Outward shift of the neighbours, defect formation energy and maximum shift of a host atom of point defects in crystals that contain sulfur

Data: outward shift of the neighbours, defect formation energy and maximum shift of a host atom of 6 point defects in crystals that contain sulfur, each value calculated in the unnamed plane-wave code with PBE+D3(BJ).

```
crystal    crystal structure                                               defect  mean outward shift of neighbours (Å)  defect formation energy (eV)  max. shift of a host atom (Å)
TiReMo2S8               Pmm2  S vacancy (next to 1 Mo and 2 Ti), cell of 23 atoms                                   0.1                          2.57                           0.33
Hf2Se3S                 P3m1     S-on-Se antisite (site 3 of 3), cell of 24 atoms                                   0.0                         -0.55                           0.02
PtTeS                  P-3m1     S-on-Pt antisite (next to 6 S), cell of 24 atoms                                   0.2                          1.61                           0.40
ZrSeS                   P3m1     S-on-Se antisite (site 1 of 3), cell of 36 atoms                                   0.0                         -0.53                           0.03
Nb2Se3S                P-6m2           Se vacancy (site 2 of 3), cell of 35 atoms                                   0.2                          2.65                           0.51
ReMo3S8                 Pmm2            S vacancy (site 1 of 4), cell of 23 atoms                                   0.0                          3.23                           0.04
```

A larger maximum shift of a host atom generally goes with a larger outward shift of the neighbours. In the table, the Se vacancy in Nb2Se3S has the largest maximum shift of a host atom, at 0.51 Å, and the S-on-Se antisite in Hf2Se3S has the smallest maximum shift of a host atom, at 0.02 Å.

The energies listed are those of neutral defects, where atoms are exchanged with the pure elements.